## Summary of degree of spin polarisation near the Fermi level, net spin moment per atom and density of states near the Fermi level across crystals that contain platinum

For 8 crystals that contain platinum, the table lists degree of spin polarisation near the Fermi level, net spin moment per atom and density of states near the Fermi level. These are calculated values, obtained with PBE in FLEUR. I should mention that the crystal structures were relaxed beforehand with PBEsol, not with the method used here. Just to be clear, the mean atomic masses are not computed results but are simply derived from the formulae.

| crystal | degree of spin polarisation (%) | mean atomic mass (u) | net moment per atom (μB) | DOS within 0.2 eV of the Fermi level (states/eV per atom) |
|---|---|---|---|---|
| Ni2Pt (I4/mmm) | 67.29 | 104 | 0.54 | 1.5 |
| Ni2PdPt (I-4m2) | 65.28 | 105 | 0.53 | 1.5 |
| CoPt (Imm2) | 57.81 | 127 | 1.09 | 1.0 |
| Fe2Ni2CuPt3 (Pmmm) | 54.91 | 110 | 1.06 | 0.8 |
| Fe2CoPt (Cmcm) | 53.04 | 91 | 1.86 | 0.8 |
| Fe2Ni2PdPt3 (Pmm2) | 51.59 | 115 | 1.15 | 0.9 |
| MnFeNi5Pt (Pmmm) | 35.43 | 75 | 1.21 | 0.7 |
| Mn2Ni4PdPt (Pmm2) | 11.14 | 81 | 1.16 | 1.0 |

The degree of spin polarisation near the Fermi level ranges from 11.14 % for Mn2Ni4PdPt up to 67.29 % for Ni2Pt. In most cases a larger net spin moment per atom goes with a lower degree of spin polarisation near the Fermi level, although there are exceptions. There are exceptions, such as Fe2CoPt compared with Mn2Ni4PdPt. The net spin moment per atom is larger for Fe2CoPt, at 1.86 μB rather than 1.16 μB, and yet the degree of spin polarisation near the Fermi level is higher, at 53.04 % rather than 11.14 %.